# Table of volume per atom and electron mean free path at 300 K for crystals that contain silicon

Please find below the volume per atom and electron mean free path at 300 K of 7 crystals that contain silicon, which I calculated with r2SCAN in the unnamed plane-wave code.

```
crystal       structure  volume per atom (Å³)  electron mean free path at 300 K (nm)
Ti4AlSiN2         P-6m2                  12.6                                    5.6
V3WSi2             Fmm2                  13.5                                    1.8
VSiGe              I4mm                  13.5                                    9.8
CoPtSi     half-Heusler                  13.6                                   23.1
TiMoSi4            F222                  13.7                                   10.0
CoPtSiGe         Pmn2_1                  14.0                                   10.1
PtIrSi2          Pmc2_1                  14.6                                   11.3
```

Crystals with a longer electron mean free path at 300 K tend, on the whole, to have a larger volume per atom as well. An exception can be seen in CoPtSi, whose electron mean free path at 300 K (23.1 nm) is longer than that of CoPtSiGe (10.1 nm), while its volume per atom (13.6 Å³) is smaller than that of CoPtSiGe (14.0 Å³). Averaged over the 3 crystals that contain platinum, the volume per atom is 14.1 Å³. For the remaining crystals it is 13.3 Å³.